**Maximum gap near the Fermi level, substitution energy and change in volume per atom of bromine-doped crystals**

Each of the 13 bromine-doped crystals in the table was calculated with PBEsol in GPAW, and the table gives the resulting maximum gap near the Fermi level, substitution energy and change in volume per atom.

| crystal | crystal structure | defect | max. gap near the Fermi level (eV) | substitution energy (eV) | change in volume (%) |
|---|---|---|---|---|---|
| CsI | rock salt | Br-doped, cell of 32 atoms | 3.90 | −0.3 | −1.0 |
| Mn2SeS | R-3m | Br-doped, cell of 28 atoms | 0.48 | 0.2 | −0.3 |
| Sn2SeS3 | Imm2 | Br-doped, cell of 24 atoms | 0.44 | −0.5 | 0.2 |
| ZnTe | wurtzite | Br-doped, cell of 36 atoms | 1.10 | 0.7 | 0.6 |
| Cu3TeS3Cl | R3m | Br-doped, cell of 32 atoms | 0.76 | 0.3 | 0.7 |
| Ag2S | Cmcm | Br-doped, −2.4% biaxial strain in the (001) plane, cell of 24 atoms | 0.34 | 1.1 | 0.8 |
| CuCl | zinc blende | Br-doped, cell of 32 atoms | 0.52 | 0.2 | 1.0 |
| CsKHCl | P4mm | Br-doped, cell of 32 atoms | 2.87 | 0.3 | 1.3 |
| LiGaSe2 | Pna2_1 | Br-doped, cell of 32 atoms | 1.64 | 0.8 | 1.6 |
| LiGaS2 | P-3m1 | Br-doped, cell of 36 atoms | 1.40 | 0.2 | 1.8 |
| ZnS | R3m | Br-doped, −1% biaxial strain in the (111) plane, cell of 32 atoms | 1.94 | 2.1 | 2.0 |
| MgZnCdS3 | P3m1 | Br-doped, cell of 24 atoms | 0.73 | 0.3 | 2.4 |
| ZnHgS2 | Cm | Br-doped, cell of 36 atoms | 0.41 | 0.7 | 3.0 |

Sorting the crystals by change in volume per atom does not bring any clear order into their maximum gaps near the Fermi level. Each defect is treated as neutral, and its energy is taken for atoms exchanged with the pure elements.